### Computed Young's modulus, formation energy, longitudinal speed of sound and Debye temperature of selected crystals of space group Pmn2_1 that contain germanium

For 9 crystals of space group Pmn2_1 that contain germanium, Young's modulus, formation energy, longitudinal speed of sound and Debye temperature were computed at the PET-OMat-S level using UPET 0.3.1 and are summarized in the table.

```
crystal	Young's modulus (GPa)	formation energy (eV/atom)	longitudinal speed of sound (km/s)	elastic Debye temperature (K)
AuRuGe2	129	-0.060	4.19	275.1
FeNiGe2	168	-0.173	5.29	397.6
TiCoGe2	115	-0.272	5.12	332.3
NiIrGe2	166	-0.325	4.58	324.5
Ni4SiGe3	144	-0.330	5.31	378.2
NiPdSiGe	133	-0.385	5.14	350.1
Pd2SiGe	122	-0.484	4.86	311.2
IrGeP	249	-0.496	5.41	411.4
Sr2Ca2GeSn	47	-0.637	3.83	231.9
```

IrGeP has the highest Young's modulus in the table (249 GPa), and Sr2Ca2GeSn has the lowest Young's modulus (47 GPa). The data show a general trend of Young's modulus rising with Debye temperature. TiCoGe2 deviates from this trend: its Debye temperature (332.3 K) exceeds that of AuRuGe2 (275.1 K), yet its Young's modulus (115 GPa) is lower than that of AuRuGe2 (129 GPa).